Maximum atomic spin moments of selected crystals of three elements

Calculated values of maximum atomic spin moments are tabulated for 12 crystals of three elements. The method is revPBE and the program FLEUR MaX-R8.1. All structures were first relaxed using PBEsol. The mean atomic mass needs no calculation beyond the formula itself.

| crystal | structure | mean atomic mass (u) | max. spin moment of an atom (μB) |
|---|---|---|---|
| BaCoS2 | P4/nmm | 65.10 | 0.18 |
| TiAlO3 | R3c | 24.57 | 0.80 |
| FeCoB2 | P2_1/m | 34.10 | 1.06 |
| NaMo2O4 | I4_1/amd | 39.84 | 1.17 |
| K2MoCl6 | Fm-3m | 42.98 | 1.46 |
| Co2NiCu2 | R3m | 60.73 | 1.69 |
| Fe3Co2Ni | P-3m1 | 57.35 | 2.75 |
| FeCo6Pt | Fm-3m | 75.57 | 2.78 |
| Fe3Co2Ni7 | P-4m2 | 58.02 | 2.81 |
| FeNi6Pt | Fm-3m | 75.39 | 3.02 |
| MnFeRh2 | P4/mmm | 79.15 | 3.34 |
| SrMnBi2 | P4/nmm | 140.13 | 3.83 |

Crystals with a larger maximum atomic spin moment mostly have a higher mean atomic mass as well. The tendency does not hold for K2MoCl6 and BaCoS2. Although K2MoCl6 has the larger maximum atomic spin moment of the two (1.46 μB, 0.18 μB), its mean atomic mass of 42.98 u is lower than the 65.10 u of BaCoS2. The extremes of maximum atomic spin moment are SrMnBi2 with 3.83 μB and BaCoS2 with 0.18 μB. Averaged over the 6 crystals that contain iron, the maximum atomic spin moment is 2.63 μB, against 1.52 μB for the rest.